**Table of density of states near the Fermi level and surface energy for films that contain lead**

The table lists the density of states near the Fermi level and surface energy of 16 films that contain lead, calculated with PBEsol in the unnamed code.

| crystal | crystal structure | film | DOS within 0.2 eV of the Fermi level (states/eV per atom) | surface energy (J/m²) |
|---|---|---|---|---|
| InPb4Te5(110) | I4/mmm | 6.4 Å | 0.217 | 0.19 |
| Ge2SnPb2C(100) | I-4m2 | 6.2 Å | 0.429 | 0.30 |
| NaPb3(111) | Cu3Au type | 14.0 Å | 0.416 | 0.39 |
| CdPbTe2(11-20) | R-3m | 11.2 Å | 0.108 | 0.40 |
| Sn4Pb(100) | I-4m2 | 7.0 Å | 0.406 | 0.43 |
| Li4Ag2PbBi(11-20) | R3m | 4.7 Å | 0.369 | 0.60 |
| Ge3Pb(11-20) | P3m1 | 6.3 Å | 0.469 | 0.62 |
| SiGe2Pb(010) | Pmn2_1 | 8.5 Å | 0.287 | 0.63 |
| ZrHf2MoPb2(001) | Immm | 7.6 Å | 0.592 | 0.66 |
| TaPbSe2(11-20) | P-6m2 | 5.1 Å | 0.570 | 0.97 |
| Si2Ge3Pb(010) | Imm2 | 6.1 Å | 0.289 | 0.98 |
| ZnPdRuPb(110) | P4mm | 11.4 Å | 0.603 | 1.02 |
| ThPb(11-20) | R-3m | 8.7 Å | 0.871 | 1.05 |
| RhPb(10-10) | P6/mmm | 16.4 Å | 0.532 | 1.24 |
| FeRu2Pb(110) | Heusler | 11.0 Å | 1.009 | 1.66 |
| Ti4HgPbC2(11-20) | P-6m2 | 4.7 Å | 0.738 | 2.15 |

The highest density of states near the Fermi level in the table belongs to FeRu2Pb(110), at 1.009 states/eV per atom, and the lowest to CdPbTe2(11-20), at 0.108 states/eV per atom. As a tendency, the density of states near the Fermi level increases with the surface energy. SiGe2Pb(010) and Ge2SnPb2C(100) are one exception to this tendency: SiGe2Pb(010) has the higher surface energy (0.63 J/m² against 0.30 J/m²), yet its density of states near the Fermi level is lower (0.287 states/eV per atom against 0.429 states/eV per atom).